We ran optPBE-vdW calculations in VASP 6.6.1 for 10 crystals that contain nitrogen and report their density and mean nearest-neighbour distance in the following table. The column with the mean atomic mass needs no calculation, since the formula fixes it.

```json
[
  {"crystal": "H3C8NOF2", "structure": "P2_1/c", "mean atomic mass (u)": 11, "density (g/cm³)": 1.8, "mean nearest-neighbour distance (Å)": 1.2357},
  {"crystal": "ZrVW2N2", "structure": "Amm2", "mean atomic mass (u)": 90, "density (g/cm³)": 11.4, "mean nearest-neighbour distance (Å)": 2.0397},
  {"crystal": "ZrW2MoN2", "structure": "Amm2", "mean atomic mass (u)": 97, "density (g/cm³)": 11.9, "mean nearest-neighbour distance (Å)": 2.0779},
  {"crystal": "Te3C4N5", "structure": "P-1", "mean atomic mass (u)": 42, "density (g/cm³)": 4.0, "mean nearest-neighbour distance (Å)": 1.5536},
  {"crystal": "CsZn4AsN2", "structure": "P4/mmm", "mean atomic mass (u)": 62, "density (g/cm³)": 5.6, "mean nearest-neighbour distance (Å)": 2.3638},
  {"crystal": "La2BiN", "structure": "P4/nmm", "mean atomic mass (u)": 125, "density (g/cm³)": 7.4, "mean nearest-neighbour distance (Å)": 2.6424},
  {"crystal": "Ta3MoN2", "structure": "P3m1", "mean atomic mass (u)": 111, "density (g/cm³)": 13.8, "mean nearest-neighbour distance (Å)": 2.1740},
  {"crystal": "ScN", "structure": "P4_2/mnm", "mean atomic mass (u)": 29, "density (g/cm³)": 3.2, "mean nearest-neighbour distance (Å)": 2.1050},
  {"crystal": "ZnCd2C3N6", "structure": "C2/m", "mean atomic mass (u)": 34, "density (g/cm³)": 4.4, "mean nearest-neighbour distance (Å)": 1.5132},
  {"crystal": "CdCN2", "structure": "R-3m", "mean atomic mass (u)": 38, "density (g/cm³)": 4.6, "mean nearest-neighbour distance (Å)": 1.5302}
]
```

The density and the mean atomic mass broadly follow each other in this table: where one is higher, the other is mostly higher. Compare ZrW2MoN2 and La2BiN: ZrW2MoN2 has a higher density, 11.9 g/cm³ against 7.4 g/cm³, and still its mean atomic mass of 97 u is lower than the 125 u of La2BiN. Comparing La2BiN with ZrW2MoN2, the heavier atoms belong to La2BiN, but so does the larger volume per atom (28.1 Å³ against 13.5 Å³). Density is mean atomic mass over volume per atom, and here the volume wins, so La2BiN is the less dense of the two. The highest density belongs to Ta3MoN2, at 13.8 g/cm³. The lowest belongs to H3C8NOF2, at 1.8 g/cm³. Averaged over the 4 crystals that contain carbon, the density is 3.7 g/cm³. For the rest it is 8.9 g/cm³.